The table lists the density, volume per atom and effective electron mass of 14 crystals that contain selenium, calculated with rVV10 in VASP. The mean atomic mass was obtained from the formula of each crystal, not calculated.

```
crystal	structure	mean atomic mass (u)	density (g/cm³)	volume per atom (Å³)	electron mass (mₑ)
GeSnTeSe	R3m	99	5.6	29.36	0.255
Sc2TeSe2	R-3m	75	4.6	27.01	0.771
Sn2SeS	Pmn2_1	87	5.3	27.51	0.191
MgSc2Se4	R-3m	61	3.6	28.07	1.927
AsSe2	C2	78	4.8	26.87	0.285
H4SeCN2	P2_12_12	15	2.2	11.61	1.229
Mg2AsPSe6	R3	63	4.2	25.09	0.633
ZnPbSe2	P3m1	108	5.8	30.84	0.338
ScSbSe3	R3m	81	5.1	26.45	0.425
MgAsSe3	R-3	67	4.4	25.64	0.587
W2Te3Se	Cm	138	9.0	25.56	0.511
GeSe	Pnma	76	5.0	24.99	0.270
Ge4SeS3	R3m	58	4.3	22.68	0.347
GeSb2Te3Se	R3m	111	5.9	31.35	0.130
```

A larger effective electron mass mostly goes with a lower density, though not in every case. W2Te3Se runs against this trend: its effective electron mass is larger than that of GeSe (0.511 mₑ against 0.270 mₑ), yet its density is higher (9.0 g/cm³ against 5.0 g/cm³).

MgSc2Se4 has the largest effective electron mass (1.927 mₑ) and GeSb2Te3Se the smallest effective electron mass (0.130 mₑ). The mean effective electron mass is 1.049 mₑ among the 3 crystals that contain magnesium and 0.432 mₑ among the rest.